Here you find 9 point defects in crystals that contain phosphorus. For each of them, the density of states near the Fermi level and maximum atomic spin moment were calculated with r2SCAN in the unnamed plane-wave code, and the table shows the results. The crystal structures were relaxed beforehand with PBE, a different method from the one used for these calculations.

| crystal | crystal structure | defect | DOS within 0.4 eV of the Fermi level (states/eV per atom) | max. spin moment of an atom (μB) |
|---|---|---|---|---|
| TaNb2P3 | P-6m2 | Mn-doped, cell of 24 atoms | 0.28 | 2.990 |
| GdPd2P2 | I4/mmm | Pt-doped, cell of 25 atoms | 0.29 | 7.035 |
| Fe4AsP | P4mm | 12.5% Zn | 0.86 | 2.748 |
| Zr2Co6Cu6P7 | Pm | 14.3% C | 0.44 | 1.188 |
| MnNiP | P-62m | P-on-Mn antisite, cell of 27 atoms | 0.51 | 3.152 |
| Cs2TiPS | Pmmm | Ge-doped, cell of 25 atoms | 0.45 | 0.987 |
| MnPTe3 | – | Ge-doped, sheet, cell of 30 atoms | 0.32 | 4.239 |
| NbCrW2P2 | P4mm | Mn-doped, cell of 24 atoms | 0.49 | 2.281 |
| Mn2P | P-62m | Te-doped, cell of 27 atoms | 0.54 | 3.124 |

The highest density of states near the Fermi level in the table belongs to Fe4AsP with 12.5% Zn and the lowest density of states near the Fermi level to Mn-doped TaNb2P3. In this table, the maximum atomic spin moment and the density of states near the Fermi level show no clear relation.